Below are interlayer binding energy and band gap of 10 sheets that contain bismuth. All values were calculated in VASP 6.6.1 with rev-vdW-DF2.

```
crystal                                 form  binding energy of the two layers (J/m²)  band gap (eV)
GeBiSbSe4            turned 180°, Se over Bi                                    0.330          0.000
GeBiSbS4                 parallel, S over Ge                                    0.294          0.000
GeBiSbTe4   turned 180°, Te over a deeper Te                                    0.343          0.000
GeBi2Te3Se              parallel, Te over Se                                    0.344          0.000
Ge2BiSbSe5           turned 180°, Se over Sb                                    0.313          0.352
BiSbSe3        parallel, Se over a deeper Se                                    0.335          0.358
SnBiSbTe4               parallel, Te over Sb                                    0.301          0.529
SnBiSbS4                  parallel, S over S                                    0.169          0.647
GeBi2Te4                parallel, Te over Bi                                    0.300          0.732
Bi2S3                     parallel, S over S                                    0.163          0.953
```

GeBi2Te3Se has the highest interlayer binding energy (0.344 J/m²), Bi2S3 the lowest interlayer binding energy (0.163 J/m²). A larger band gap tends to go with a lower interlayer binding energy, with some exceptions. The trend does not hold for BiSbSe3 and GeBiSbS4. BiSbSe3 has the larger band gap, 0.358 eV against 0.000 eV, but its interlayer binding energy is higher, 0.335 J/m² against 0.294 J/m².